### Calculated ionisation energy and mean nearest-neighbour distance for sheets that contain tellurium

Here are the ionisation energy and mean nearest-neighbour distance I got for 9 sheets that contain tellurium. All values were calculated in VASP 6.6.1 with rev-vdW-DF2.

| crystal | form | ionisation energy (eV) | mean nearest-neighbour distance (Å) |
|---|---|---|---|
| GeSnTeSe | 2 layers | 4.824 | 2.716 |
| Sn2BiSb3Te8 | 2 layers | 4.927 | 3.071 |
| FePTe3 | single layer | 4.930 | 2.483 |
| MoTe2 | 3 layers | 5.017 | 2.730 |
| Hf2TeSe2S | single layer | 5.050 | 2.636 |
| CrSiTe3 | 2 layers | 5.179 | 2.538 |
| Bi2Te3 | 2 layers | 5.235 | 3.116 |
| MoTeSe | single layer | 5.238 | 2.608 |
| ScSiTe3 | single layer | 5.466 | 2.572 |

Bi2Te3 had the largest mean nearest-neighbour distance in the table (3.116 Å), and FePTe3 had the smallest mean nearest-neighbour distance (2.483 Å). Across these crystals, knowing the ionisation energy told little about the mean nearest-neighbour distance.